## Computed lattice parameter a and density of states near the Fermi level for crystals of the Cu3Au type

Calculations with r2SCAN, run in GPAW 26.7.0, supply the lattice parameter a and density of states near the Fermi level of the 14 crystals of the Cu3Au type in the table. The mean atomic mass in the table follows from the formula and not from the calculations.

\begin{tabular}{lrrr}
\hline
crystal & a (Å) & DOS within 0.2 eV of the Fermi level (states/eV per atom) & mean atomic mass (u) \\
\hline
ScAl3 & 4.088 & 0.29 & 31.48 \\
YAl3 & 4.244 & 0.28 & 42.46 \\
Mg3Sb & 4.474 & 0.38 & 48.67 \\
V3Cu & 3.738 & 1.58 & 54.09 \\
Cu3Ge & 3.677 & 0.29 & 65.82 \\
Zr3Cu & 4.298 & 1.22 & 84.30 \\
Nb3Cu & 4.044 & 1.23 & 85.57 \\
Rb3Sr & 6.886 & 1.04 & 86.01 \\
ZrCd3 & 4.379 & 0.76 & 107.11 \\
Ag3Au & 4.116 & 0.26 & 130.15 \\
Ta3Cu & 4.054 & 1.08 & 151.60 \\
LiHg3 & 4.450 & 0.32 & 152.18 \\
TiPt3 & 3.928 & 0.34 & 158.28 \\
TlHg3 & 4.781 & 0.28 & 201.54 \\
\hline
\end{tabular}

The lattice parameter a ranges from 3.677 Å for Cu3Ge to 6.886 Å for Rb3Sr. We find no clear connection between the lattice parameter a and the mean atomic mass among these crystals. Mg3Sb and LiHg3 have nearly the same lattice parameter a, 4.474 Å and 4.450 Å, but their mean atomic mass differs clearly: 48.67 u against 152.18 u.